Crystals that contain fluorine, calculated minimum direct gaps

The table lists the minimum direct gaps of 15 crystals that contain fluorine, calculated with HSE06@PBE in GPAW 26.7.0. Before these calculations, the structures had been relaxed with PBE. No calculation is needed for the mean atomic mass, which follows from the formula.

```
crystal,structure,mean atomic mass (u),minimum direct gap (eV)
InTlBi2F8,Cm,74,4.540
Cs4RbF5,C2/m,71,7.512
TlAuSnF6,P3m1,70,3.429
CaIF,P6_3/mmc,62,4.803
CsBiF6,R-3,57,5.067
BaSrCl2F2,Imma,56,7.088
CsSrF3,cubic perovskite,56,8.307
SnF2,P4_12_12,52,4.887
Ca2PbF6,P-3m1,45,6.311
RbNaF2,R-3m,37,7.677
Li2BiSbF12,P-1,36,5.028
Li2TaOF5,P3_1,34,6.915
PBrF4,P4/nmm,31,3.777
CaZnF4,I4_1/amd,30,6.667
Ca2NF,R-3m,28,2.990
```

Sorting by mean atomic mass gives no clear order in the minimum direct gap.